## Computed formation energy and mean nearest-neighbour distance for crystals of space group P2_13

For each of 7 crystals of space group P2_13, the table shows the formation energy and mean nearest-neighbour distance. These are calculated values (PBE, GPAW 26.7.0).

| crystal | formation energy (eV/atom) | mean nearest-neighbour distance (Å) |
|---|---|---|
| Na3SbSe3 | -0.8407 | 2.802 |
| BaPtSi | -0.9312 | 2.665 |
| PtSnSe | -0.5577 | 2.635 |
| IrSi | -0.5560 | 2.486 |
| AlCo | -0.4213 | 2.386 |
| MnSi | -0.4576 | 2.287 |
| FeSi | -0.4846 | 2.286 |

Where the mean nearest-neighbour distance is larger, the formation energy is usually lower. Compare AlCo and FeSi. The mean nearest-neighbour distance is 2.386 Å for AlCo and 2.286 Å for FeSi, so AlCo has the larger mean nearest-neighbour distance. Still, its formation energy of -0.4213 eV/atom is higher than the -0.4846 eV/atom of FeSi. The highest formation energy belongs to AlCo (-0.4213 eV/atom), the lowest formation energy to BaPtSi (-0.9312 eV/atom).